# Poisson's ratio, bulk modulus, Debye temperature and Young's modulus across crystals that contain palladium

Below you'll find Poisson's ratio, bulk modulus, Debye temperature and Young's modulus for 15 crystals that contain palladium. These are calculated values. I used MACE 0.3.16 with MACE-MPA-0.

\begin{tabular}{lrrrrr}
\hline
crystal & structure & Poisson's ratio & bulk modulus (GPa) & elastic Debye temperature (K) & Young's modulus (GPa) \\
\hline
Co3Pd2MoSi3 & Amm2 & 0.3288 & 207 & 443 & 213 \\
MnFePd3Pt3 & P2/m & 0.3201 & 194 & 322 & 210 \\
NiPdSi2 & P2\_1/m & 0.3160 & 158 & 437 & 175 \\
Ni6Pd2Si7Ge & Pm & 0.3116 & 154 & 447 & 174 \\
Ni2PdPtSi2Ge2 & Pm & 0.3207 & 140 & 346 & 151 \\
FePdAs2Se2 & P2\_1 & 0.2626 & 104 & 359 & 149 \\
CoNi2PdGe4 & Pm & 0.3148 & 126 & 347 & 140 \\
Pd3PtSi2Ge2 & Amm2 & 0.3412 & 135 & 298 & 128 \\
Fe12PdPt3 & I4/mmm & 0.3735 & 160 & 288 & 122 \\
PdO2 & I4\_1/amd & 0.3488 & 130 & 387 & 118 \\
BaPdSiGe2 & I4mm & 0.2934 & 65 & 263 & 81 \\
Ni2Pd4GeSn2 & Pm & 0.4018 & 131 & 223 & 77 \\
PdPt3Te3Se5 & R3 & 0.3417 & 79 & 208 & 75 \\
PdSe2 & Pa-3 & 0.3378 & 69 & 227 & 67 \\
Au3Pd5Sn8 & Pm & 0.3790 & 84 & 180 & 61 \\
\hline
\end{tabular}

If you sort by Young's modulus, the Debye temperature mostly rises along with it. A higher Young's modulus tends to mean a higher Debye temperature. PdO2 and MnFePd3Pt3 are a counterexample. With 210 GPa against 118 GPa, MnFePd3Pt3 has the higher Young's modulus. But its Debye temperature is lower: 322 K, against 387 K for PdO2. Compare Co3Pd2MoSi3 and MnFePd3Pt3. Their Young's moduli are close, 213 GPa and 210 GPa. Their Debye temperatures, 443 K and 322 K, are clearly apart. The Young's modulus ranges from 61 GPa for Au3Pd5Sn8 to 213 GPa for Co3Pd2MoSi3.